The table holds calculated Debye temperature, minimum direct gap and elastic constant C11 for 12 crystals that contain oxygen. The method was BEEF-vdW, and the program was VASP.

```
crystal           structure  elastic Debye temperature (K)  minimum direct gap (eV)  C11 (GPa)
SnO2                  I-42d                         143.88                      2.2       31.7
ScAuO2                 R-3m                         319.90                      2.2      191.5
BaBiAsO6               P312                         326.20                      1.6      169.9
Sr2PbO4              I4/mmm                         360.13                      1.5      160.2
CaBiAsO6               P312                         395.60                      1.7      206.9
NbAlPb2O6             Fm-3m                         460.22                      2.9      250.5
SiO2                  I-42d                         495.96                      5.7       88.7
LuGaO3     cubic perovskite                         498.60                      3.9      328.9
Sr2SiO4              I4/mmm                         552.15                      4.7      194.7
YGaO3      cubic perovskite                         600.81                      3.5      326.7
Sr2NbAlO6             Fm-3m                         632.92                      3.0      276.5
Ca2NbAlO6             Fm-3m                         716.73                      3.0      300.6
```

Sort the crystals by Debye temperature. The elastic constant C11 then mostly grows as well. So a higher Debye temperature tends to mean a higher elastic constant C11. SiO2 has a higher Debye temperature than ScAuO2 (495.96 K against 319.90 K). Yet its elastic constant C11 is lower: 88.7 GPa against 191.5 GPa. SiO2 and LuGaO3 are almost alike in Debye temperature, with 495.96 K and 498.60 K. In elastic constant C11 they are clearly apart, with 88.7 GPa and 328.9 GPa. On average, the elastic constant C11 is 275.9 GPa for the crystals that contain niobium, of which there are 3. It is 188.8 GPa for the rest.